### Crystals that contain palladium and their minimum direct gaps

I ran 8 crystals that contain palladium through GPAW at the HSE06@PBE level. The table gives their minimum direct gaps. The structures were relaxed first, with r2SCAN. These calculations used them as they were. The mean atomic mass follows from the formula alone. The calculations don't give it.

```
crystal      structure  mean atomic mass (u)  minimum direct gap (eV)
Cs2PdPt2Se4       Fmmm                119.81                    1.697
CsRbPdIBr5        Imm2                 94.58                    1.205
Rb2Pd3Se4         Fddd                 89.56                    1.803
Nb2Pd3Se8         Pbam                 87.45                    1.198
Rb2PdBr6         Fm-3m                 84.09                    1.459
Rb2PdC2          P-3m1                 60.28                    2.546
K2PdCl4         P4/mmm                 46.63                    3.100
Li2PdH4         I4/mmm                 17.76                    3.314
```

Nb2Pd3Se8 has the smallest minimum direct gap here, 1.198 eV. At the other end is Li2PdH4, with 3.314 eV. If you sort by minimum direct gap, the mean atomic mass mostly drops as you go. A larger minimum direct gap tends to mean a lower mean atomic mass.

Nb2Pd3Se8 and Cs2PdPt2Se4 are a counterexample. With 1.697 eV against 1.198 eV, Cs2PdPt2Se4 has the larger minimum direct gap. But its mean atomic mass is higher: 119.81 u, against 87.45 u for Nb2Pd3Se8. The mean minimum direct gap is 1.566 eV for the 3 crystals that contain selenium. For all others it is 2.325 eV.